Calculated minimum direct gaps for crystals of two elements

We run r2SCAN+D4 calculations in VASP on 15 crystals of two elements and collect their minimum direct gaps in the table below. Before these calculations, we relax the crystal structures with a different method, PBEsol. The formula alone fixes the mean atomic mass, so that column needs no calculation.

```
crystal          mean atomic mass (u)  minimum direct gap (eV)
BeO (wurtzite)                   12.5                     8.51
SiO2 (P4_32_12)                  20.0                     6.27
SiO2 (rutile)                    20.0                     6.45
Si3N4 (Fd-3m)                    20.0                     4.03
Si3N4 (I-43d)                    20.0                     4.89
Si3N4 (P6_3/m)                   20.0                     5.18
Al4C3 (R-3m)                     20.6                     2.38
CuCl (wurtzite)                  49.5                     1.05
NaBr (Cmcm)                      51.4                     4.52
CdO (wurtzite)                   64.2                     0.15
AgCl (wurtzite)                  71.7                     1.55
Al2Te3 (R-3c)                    87.4                     0.82
InAs (wurtzite)                  94.9                     0.18
AuCl (wurtzite)                 116.2                     0.41
CdTe (wurtzite)                 120.0                     1.34
```

The table shows a clear tendency. Crystals whose mean atomic mass is higher mostly have a minimum direct gap that is smaller. Compare CdTe with CdO. With 120.0 u against 64.2 u, CdTe has the higher mean atomic mass, yet its minimum direct gap of 1.34 eV comes out larger than the 0.15 eV we find for CdO.